This table contains 10 crystals of space group P3m1. Their minimum direct gaps were not taken from experiment but calculated with PBE0 in VASP. Relaxed structures from PBEsol served as input for the calculations reported here. The mean atomic mass listed in the table follows from the formula of each crystal rather than from the computed results.

```
crystal   minimum direct gap (eV)  mean atomic mass (u)
Al5InP6                       3.6                    36
Si3Ge                         2.1                    39
La2YScO6                      5.7                    51
Si3Ge5                        1.7                    56
Si5Ge6Sn                      0.8                    58
SiPbC2                        1.9                    65
ZnHgO2                        0.6                    74
Al5InSb6                      2.2                    82
In3SbAsP                      0.4                    95
GaInSb2                       0.7                   107
```

At the upper end of the range of minimum direct gap lies La2YScO6 with 5.7 eV. At the lower end lies In3SbAsP with 0.4 eV. A tendency is seen for the mean atomic mass to be lower where the minimum direct gap is larger. One deviation is found for Al5InSb6 and Si3Ge5. The minimum direct gap is 2.2 eV for Al5InSb6 and 1.7 eV for Si3Ge5, while the mean atomic mass is 82 u and 56 u, so the mean atomic mass of Al5InSb6 is higher despite its larger minimum direct gap.